## Entropy at 298 K and longitudinal speed of sound of crystals of space group P-43m

Calculated entropy at 298 K and longitudinal speed of sound are tabulated for 10 crystals of space group P-43m. Calculations were done with r2SCAN in VASP.

```
crystal	entropy at 298 K (J/(K·mol of atoms))	longitudinal speed of sound (km/s)
MgHg3Te4	50.1	2.929
Si3GeC4	9.5	10.945
GaB3N4	6.7	11.902
Mg4Te3Se	36.3	4.054
SiGe3C4	12.5	9.028
Mg3HgTe4	41.7	3.443
Cu3AsSe4	38.8	4.228
Mg4TeSe3	33.4	4.488
Ga3BN4	12.9	8.553
Cu3PSe4	36.8	4.416
```

Where the longitudinal speed of sound is higher, the entropy at 298 K is usually lower. The trend is not followed by Cu3AsSe4 and Mg4Te3Se. The longitudinal speed of sound of Cu3AsSe4 is higher (4.228 km/s, against 4.054 km/s for Mg4Te3Se), while the entropy at 298 K of Cu3AsSe4, at 38.8 J/(K·mol of atoms), is higher than the 36.3 J/(K·mol of atoms) of Mg4Te3Se. The highest longitudinal speed of sound is found for GaB3N4 (11.902 km/s), the lowest for MgHg3Te4 (2.929 km/s).